The following values of Debye temperature, estimated Vickers hardness, mean nearest-neighbour distance and Poisson's ratio for 14 crystals of space group Pmm2 are calculated, not measured. The calculations used PET-MAD-S 1.6 as implemented in UPET 0.3.1.

```
crystal        elastic Debye temperature (K)  estimated Vickers hardness (GPa)  mean nearest-neighbour distance (Å)  Poisson's ratio
GaIn3Sb4                                 207                               3.4                               2.7456            0.280
GaIn3Sb3As                               217                               3.6                               2.7138            0.281
In4SbAsP2                                241                               3.9                               2.6156            0.302
Al3InSb2As2                              282                               4.4                               2.5567            0.276
Al2GaInSb2As2                            273                               4.5                               2.5538            0.273
GaInSbP                                  265                               4.5                               2.5250            0.272
Ga2In2SbAs3                              258                               4.5                               2.5512            0.267
Ga2InSbAsP                               281                               4.9                               2.4808            0.262
AlGa3Sb2As2                              294                               5.3                               2.5439            0.245
Al4As3P                                  412                               6.3                               2.4205            0.252
Ga4As3P                                  341                               6.4                               2.4124            0.235
Al4AsP3                                  491                               6.9                               2.3822            0.250
AlGaPN                                   572                              10.7                               2.0660            0.258
B4SbAsP2                                 710                              18.6                               2.0316            0.164
```

The estimated Vickers hardness and the Poisson's ratio tend to move in opposite directions across the table. Compare AlGaPN and AlGa3Sb2As2: the Poisson's ratio is higher for AlGaPN (0.258 as opposed to 0.245), yet the estimated Vickers hardness of AlGaPN is higher, at 10.7 GPa against 5.3 GPa. Splitting the table, the 8 crystals that contain indium give a mean Poisson's ratio of 0.277, while the others give 0.234.